### The gap between filled and empty levels and maximum atomic spin moment of point defects in crystals that contain potassium, as calculated

All values in the table come from PBEsol calculations in SIESTA, and they cover the gap between filled and empty levels and maximum atomic spin moment of 8 point defects in crystals that contain potassium. Relaxation of the structures was done earlier, with PBE.

```
crystal    crystal structure                                     defect  gap between filled and empty levels (eV)  max. spin moment of an atom (μB)
KCrP2S7                   C2  S vacancy (site 4 of 4), cell of 32 atoms                                     0.997                              2.85
KNiF3       cubic perovskite                 Au-doped, cell of 30 atoms                                     0.042                              1.52
KBe2BO3F2                R32                B vacancy, cell of 35 atoms                                     0.000                              0.80
K2GeAs2                 Ibam                 Sn-doped, cell of 30 atoms                                     0.275                              0.53
K2PdC2                 P-3m1           H interstitial, cell of 31 atoms                                     0.131                              0.36
KInBr2                 P-3m1          Br interstitial, cell of 37 atoms                                     0.000                              0.12
K6Si2O7               P2_1/c  K vacancy (site 1 of 3), cell of 29 atoms                                     0.000                              0.12
KCl                rock salt                K vacancy, cell of 31 atoms                                     0.000                              0.11
```

On the whole, the gap between filled and empty levels rises with the maximum atomic spin moment in this table. Against this, Au-doped KNiF3 has a larger maximum atomic spin moment than Sn-doped K2GeAs2 (1.52 μB against 0.53 μB), while its gap between filled and empty levels is smaller: 0.042 eV against 0.275 eV.